Using MACE 0.3.16 with MACE-MPA-0, we computed the formation energy, elastic constant C12, maximum zone-centre phonon frequency without LO shift and elastic constant C33 of 10 crystals of space group R3 that contain oxygen. The table gives the values.

| crystal | formation energy (eV/atom) | C12 (GPa) | max. phonon at Γ, no LO shift (cm⁻¹) | C33 (GPa) |
|---|---|---|---|---|
| La5LuO9 | -3.603 | 114 | 525.23 | 116 |
| LaScRu2O6 | -2.196 | 159 | 501.25 | 129 |
| SrCdSn2O6 | -1.981 | 107 | 584.28 | 156 |
| LiAgIr2O6 | -0.863 | 138 | 558.02 | 164 |
| LiCuIr2O6 | -0.994 | 168 | 575.91 | 165 |
| LiAuIr2O6 | -0.753 | 155 | 534.06 | 182 |
| Hf2ZnCdO6 | -2.713 | 136 | 621.75 | 194 |
| LiTa2AgO6 | -2.499 | 61 | 889.22 | 197 |
| Sc3BiO6 | -3.060 | 124 | 606.09 | 208 |
| Li2TaNbO6 | -2.765 | 52 | 877.09 | 213 |

At the top of the range for maximum zone-centre phonon frequency without LO shift was LiTa2AgO6 with 889.22 cm⁻¹. At the bottom was LaScRu2O6 with 501.25 cm⁻¹. As a tendency, a higher maximum zone-centre phonon frequency without LO shift went with a higher elastic constant C33 in this table.

An exception to this was found in SrCdSn2O6 compared with LiAuIr2O6: 584.28 cm⁻¹ against 534.06 cm⁻¹ for the maximum zone-centre phonon frequency without LO shift, which is higher for SrCdSn2O6, but 156 GPa against 182 GPa for the elastic constant C33, which is lower for SrCdSn2O6. La5LuO9 and LiAuIr2O6 had nearly the same maximum zone-centre phonon frequency without LO shift (525.23 cm⁻¹ and 534.06 cm⁻¹) but clearly different elastic constants C33 (116 GPa and 182 GPa). The maximum zone-centre phonon frequency without LO shift fell steadily along LiCuIr2O6 575.91 cm⁻¹, LiAgIr2O6 558.02 cm⁻¹, LiAuIr2O6 534.06 cm⁻¹, a series in which one element was replaced by the next one down its group.